Computed distance to the site's neighbours and change in volume per atom for a set of point defects in crystals that contain sulfur

This table shows the distance to the site's neighbours and change in volume per atom of 16 point defects in crystals that contain sulfur. None of the values is measured: all were calculated in SevenNet 0.13.0 with SevenNet-0+D3(BJ).

| crystal | crystal structure | defect | mean distance to neighbours (Å) | change in volume (%) |
|---|---|---|---|---|
| GaIn3Se2S2 | P3m1 | 25% I | 3.0406 | 2.489 |
| Hf3Se2S4 | Cm | Bi-doped, cell of 27 atoms | 3.0209 | 4.435 |
| BiSBr | Pnma | Cd-doped, cell of 24 atoms | 2.7842 | -1.038 |
| Ga2In2SeS3 | P3m1 | Br-doped, cell of 32 atoms | 2.7745 | 0.907 |
| Mg2Zn4Te3S3 | P3m1 | Cl-doped, cell of 36 atoms | 2.6668 | 1.293 |
| Sn2SeS3 | Pmc2_1 | P-doped, cell of 24 atoms | 2.5981 | -1.941 |
| CdS | wurtzite | 5.56% As, −0.8% biaxial strain in the (0001) plane | 2.5763 | 0.534 |
| W2Se3S | C2/m | 8.33% Cl | 2.5395 | -0.263 |
| HfSeS | P2/m | Nb-doped, −3% biaxial strain in the (100) plane, cell of 24 atoms | 2.5275 | -0.444 |
| W4TeS7 | P3m1 | Cl-doped, cell of 36 atoms | 2.5263 | 1.000 |
| SiS2 | P2_1/c | Sb-doped, cell of 36 atoms | 2.4811 | 1.714 |
| W4Se5S3 | Cm | P-doped, cell of 24 atoms | 2.4439 | 0.364 |
| Ga3InSe2S2 | P3m1 | 16.7% Ge | 2.4276 | -0.222 |
| GaInS2 | P-3m1 | 12.5% Zn, +0.75% biaxial strain in the (0001) plane | 2.4272 | -0.603 |
| Al4Se3S | P3m1 | 25% As | 2.3911 | 1.674 |
| SbSI | Pnma | Si-doped, cell of 24 atoms | 2.2476 | 0.395 |

The change in volume per atom and the distance to the site's neighbours seem to vary independently of each other in this table. Among the crystals in the table, GaIn3Se2S2 with 25% I has the largest distance to the site's neighbours (3.0406 Å), and Si-doped SbSI has the smallest distance to the site's neighbours (2.2476 Å).